For 14 films that contain gallium, mean nearest-neighbour distance and surface energy were computed. The method was MACE-MPA-0+D3(BJ), and the program was MACE. The table shows the results.

```
crystal            crystal structure    film  mean nearest-neighbour distance (Å)  surface energy (J/m²)
ScAl2Ga3N6(10-10)               P31m   9.7 Å                               1.8839                  2.204
GaN(10-10)                  wurtzite  13.8 Å                               1.9070                  1.904
Al3GaIn2N6(10-10)               P31m   9.9 Å                               1.9108                  1.837
Ga2InN3(010)                      Cm  15.0 Å                               1.9573                  1.694
LaGaO3(11-20)                   R-3c   5.5 Å                               2.0099                  1.235
GaBP2(11-20)                     R3m   5.2 Å                               2.0171                  0.843
GaAlP2(100)                   Pmn2_1   7.7 Å                               2.3230                  0.966
GaInP2(100)                   Pmn2_1   6.0 Å                               2.3843                  0.767
Ga2GeS(110)                    I-42d  11.9 Å                               2.3920                  0.693
Al2Ga3As5(11-20)                 R3m   8.1 Å                               2.4422                  0.846
GaAs(110)                zinc blende  10.2 Å                               2.4453                  0.833
GaIn2As3(100)                  I-4m2   4.2 Å                               2.5321                  0.622
GaAlSb2(11-20)                   R3m   6.6 Å                               2.6309                  0.677
Al4GaSb5(100)                   Imm2   8.7 Å                               2.6465                  0.707
```

Sorted by mean nearest-neighbour distance, the crystals show a mostly falling surface energy. A crystal with a larger mean nearest-neighbour distance usually has a lower surface energy. Al2Ga3As5(11-20) and GaInP2(100) break the trend. The mean nearest-neighbour distance is larger for Al2Ga3As5(11-20) (2.4422 Å) than for GaInP2(100) (2.3843 Å). The surface energy is higher for Al2Ga3As5(11-20) (0.846 J/m²) than for GaInP2(100) (0.767 J/m²).